The table below lists transverse speed of sound, shear modulus and mean nearest-neighbour distance for 17 crystals of space group Pmm2. All values were calculated with PET-MAD-S 1.6 in UPET.

```
crystal      transverse speed of sound (km/s)  shear modulus (GPa)  mean nearest-neighbour distance (Å)
TlCdAg2                                   1.2                   15                                 2.97
AlAg6Bi                                   1.3                   18                                 2.87
MgHgTeSe                                  1.4                   11                                 2.68
Ag3Pd3Sn2                                 1.6                   27                                 2.82
ZnHgTeSe                                  1.6                   18                                 2.59
ZnCdHg2SeS3                               1.7                   17                                 2.47
Si5Ge2Pb5                                 1.8                   22                                 2.59
MgZr2Hf                                   2.0                   29                                 3.14
AlGa3Bi3P                                 2.1                   29                                 2.63
Zn3CdTeSe2S                               2.2                   25                                 2.45
Al2Ga2BiSb3                               2.2                   27                                 2.68
GaCu6Sn                                   2.3                   47                                 2.58
TiWSiGe                                   2.7                   65                                 2.62
AlCuSeS                                   2.7                   32                                 2.31
Si5Ge8Sn3                                 2.9                   38                                 2.46
TaMoN2                                    3.4                  139                                 2.19
ZrHfTi2N4                                 4.7                  181                                 2.18
```

The mean nearest-neighbour distance ranges from 2.18 Å for ZrHfTi2N4 to 3.14 Å for MgZr2Hf. The transverse speed of sound and the mean nearest-neighbour distance broadly move in opposite directions: where the transverse speed of sound is higher, the mean nearest-neighbour distance is mostly smaller. Compare MgZr2Hf and MgHgTeSe: the transverse speed of sound is higher for MgZr2Hf (2.0 km/s against 1.4 km/s), while the mean nearest-neighbour distance of MgZr2Hf is larger (3.14 Å against 2.68 Å).